## Exercise: minimum optical phonon frequency, elastic constant C12 and volume per atom of crystals of space group R3m

The minimum optical phonon frequency, elastic constant C12 and volume per atom of 8 crystals of space group R3m are given below. These values come from calculations with r2SCAN in the unnamed code.

| crystal | min. optical phonon at Γ (cm⁻¹) | C12 (GPa) | volume per atom (Å³) |
|---|---|---|---|
| TiNbMoC2 | 146 | 100.5 | 12.160 |
| ZnCdO2 | 27 | 92.6 | 13.889 |
| Al2PN | 161 | 68.2 | 15.022 |
| ZnS | 49 | 58.8 | 19.574 |
| ZnSe | 38 | 48.8 | 22.747 |
| ZnTe | 31 | 35.7 | 28.580 |
| AlIn3Sb3P | 45 | 34.7 | 31.078 |
| Cd2TeSe | 31 | 34.6 | 31.971 |

Sort the crystals by the volume per atom. The order is then exactly the reverse of the order by the elastic constant C12. For TiNbMoC2 the elastic constant C12 is 100.5 GPa, the highest value in the table. For Cd2TeSe it is 34.6 GPa, the lowest value. Look at ZnS 58.8 GPa, ZnSe 48.8 GPa, ZnTe 35.7 GPa. The crystals differ only in one element, which descends its group. The elastic constant C12 decreases throughout.